Table of product of resistivity and mean free path, density and density of states near the Fermi level for crystals of space group Pmm2

The table lists the product of resistivity and mean free path, density and density of states near the Fermi level of 9 crystals of space group Pmm2, as calculated with PBEsol in the unnamed code.

```
crystal  resistivity × mean free path (×10⁻¹⁶ Ω m²)  density (g/cm³)  DOS within 0.2 eV of the Fermi level (states/eV per atom)
CuAu3                                         8.582             17.2                                                        0.3
CuIrWMo                                       9.402             15.8                                                        0.7
TaNbCN                                       10.014             11.4                                                        0.5
PtIrW2                                       10.359             21.1                                                        0.5
TaMoN2                                       11.099             12.3                                                        0.4
HfNbN2                                       11.285             11.1                                                        0.5
NiPdSi2                                      12.902              7.2                                                        0.3
TaWSiC                                       14.655             12.6                                                        0.4
AlGaAsN                                      33.865              4.8                                                        0.2
```

The density ranges from 4.8 g/cm³ for AlGaAsN to 21.1 g/cm³ for PtIrW2. As a rule, crystals whose product of resistivity and mean free path is larger have a lower density.

An exception is formed by PtIrW2 and CuIrWMo: PtIrW2 has the larger product of resistivity and mean free path (10.359 ×10⁻¹⁶ Ω m² against 9.402 ×10⁻¹⁶ Ω m²), yet its density is higher (21.1 g/cm³ against 15.8 g/cm³). A mean density of 16.5 g/cm³ is found for the 3 crystals that contain tungsten. The others average 10.7 g/cm³.